Calculations with LDA in VASP gave the mean nearest-neighbour distance and Fermi velocity of 14 crystals of three elements, which are listed here.

```
crystal  structure  mean nearest-neighbour distance (Å)  mean Fermi velocity (×10⁵ m/s)
MgGeSb2        R3m                                 2.65                           3.944
Zn2SeS        R-3m                                 2.53                           4.269
Co2RuSi    Heusler                                 2.44                           1.705
TiAlRu2    Heusler                                 2.59                           3.473
CrCuSe2        R3m                                 2.36                           2.047
HfTiGe2       Amm2                                 2.61                           3.855
Cu2SeO          C2                                 2.04                           4.835
HfSiC2        Pmm2                                 1.81                           6.137
CrCo2Ge    Heusler                                 2.43                           1.648
Al2NiRu    Heusler                                 2.51                           4.630
Li2GaRh      F-43m                                 2.53                           7.942
TiAlCo2     P4/mmm                                 2.47                           2.604
TiCu2Mo       P4mm                                 2.56                           2.269
Ni2PdSn    Heusler                                 2.58                           6.023
```

The Fermi velocity varies without clear dependence on the mean nearest-neighbour distance in this table.